The density, density of states near the Fermi level, Fermi velocity and lattice parameter a of crystals of the Cu3Au type

Here the calculated density, density of states near the Fermi level, Fermi velocity and lattice parameter a are shown for 10 crystals of the Cu3Au type. The values come from r2SCAN+rVV10 calculations carried out in VASP 6.6.1.

| crystal | density (g/cm³) | DOS within 0.2 eV of the Fermi level (states/eV per atom) | mean Fermi velocity (×10⁵ m/s) | a (Å) |
|---|---|---|---|---|
| Al3Ir | 8.02 | 0.2 | 9.888 | 3.839 |
| TaZn3 | 10.74 | 0.3 | 6.271 | 3.878 |
| Al3Ag | 4.81 | 0.3 | 13.528 | 4.026 |
| Li3Hg | 5.35 | 0.3 | 8.820 | 4.097 |
| HfZn3 | 9.87 | 0.6 | 5.076 | 3.980 |
| ZrZn3 | 7.34 | 0.6 | 4.559 | 4.022 |
| YNi3 | 7.94 | 0.7 | 2.769 | 3.812 |
| TiZn3 | 7.00 | 0.7 | 3.780 | 3.868 |
| Ru3W | 14.38 | 0.8 | 5.149 | 3.831 |
| MgPd3 | 9.48 | 0.9 | 3.322 | 3.919 |

- As a general tendency, the Fermi velocity and the density of states near the Fermi level move in opposite directions: crystals whose Fermi velocity is higher usually have a lower density of states near the Fermi level.
- ZrZn3 and Ru3W are one counterexample. The Fermi velocity of Ru3W (5.149 ×10⁵ m/s) is higher than that of ZrZn3 (4.559 ×10⁵ m/s), but the density of states near the Fermi level of Ru3W (0.8 states/eV per atom) is higher than that of ZrZn3 (0.6 states/eV per atom).
- The Fermi velocity ranges from 2.769 ×10⁵ m/s for YNi3 to 13.528 ×10⁵ m/s for Al3Ag.
- The series TiZn3 3.780 ×10⁵ m/s, ZrZn3 4.559 ×10⁵ m/s, HfZn3 5.076 ×10⁵ m/s differs only in one element, taken further down the same group each time. Along it, the Fermi velocity increases at every step.